Computed values of maximum gap near the Fermi level and maximum atomic spin moment: point defects in crystals that contain sulfur

This table contains calculated maximum gap near the Fermi level and maximum atomic spin moment for 7 point defects in crystals that contain sulfur. Method: WC. Program: SIESTA 5.4.2. Structures: relaxed with PBEsol prior to the calculations reported here.

```json
[
  {"crystal": "AlGaAg2S4", "crystal structure": "I-4", "defect": "Ag-on-S antisite, cell of 32 atoms", "max. gap near the Fermi level (eV)": 1.1, "max. spin moment of an atom (μB)": 0.19},
  {"crystal": "Bi2SO2", "crystal structure": "I4/mmm", "defect": "N-doped, cell of 25 atoms", "max. gap near the Fermi level (eV)": 0.8, "max. spin moment of an atom (μB)": 0.21},
  {"crystal": "CdS", "crystal structure": "wurtzite", "defect": "Sb-doped, cell of 36 atoms", "max. gap near the Fermi level (eV)": 0.6, "max. spin moment of an atom (μB)": 0.41},
  {"crystal": "LiAlS2", "crystal structure": "P3m1", "defect": "Al vacancy, cell of 35 atoms", "max. gap near the Fermi level (eV)": 1.4, "max. spin moment of an atom (μB)": 0.45},
  {"crystal": "NaCrS2", "crystal structure": "R-3m", "defect": "P-doped, −3% biaxial strain in the (0001) plane, cell of 28 atoms", "max. gap near the Fermi level (eV)": 0.4, "max. spin moment of an atom (μB)": 2.96},
  {"crystal": "MnS", "crystal structure": "R-3m", "defect": "Ag-doped, cell of 28 atoms", "max. gap near the Fermi level (eV)": 0.5, "max. spin moment of an atom (μB)": 4.08},
  {"crystal": "CrAuS2", "crystal structure": "R-3m", "defect": "Cr-on-Au antisite, cell of 32 atoms", "max. gap near the Fermi level (eV)": 0.2, "max. spin moment of an atom (μB)": 4.12}
]
```

Across the table, the maximum atomic spin moment ranges from 0.19 μB for the Ag-on-S antisite in AlGaAg2S4 to 4.12 μB for the Cr-on-Au antisite in CrAuS2. The table shows a tendency for the maximum gap near the Fermi level to be smaller in crystals whose maximum atomic spin moment is larger. An exception is the Al vacancy in LiAlS2: its maximum atomic spin moment is larger than that of N-doped Bi2SO2 (0.45 μB against 0.21 μB), but its maximum gap near the Fermi level is larger (1.4 eV against 0.8 eV).